For each of 8 crystals of two elements, the table gives Poisson's ratio and formation energy. These are r2SCAN results obtained with VASP.

```
crystal,structure,Poisson's ratio,formation energy (eV/atom)
RuGe,CsCl type,0.36,-0.224
NbN,I4_1md,0.20,-1.347
TaSi2,P6/mmm,0.37,0.087
Th3Sc,Cu3Au type,0.25,0.038
CdO,zinc blende,0.43,-1.170
GeC,rock salt,0.21,1.238
ThAu,Cmcm,0.39,-0.691
YTe,rock salt,0.33,-1.533
```

No clear connection between Poisson's ratio and formation energy is apparent here.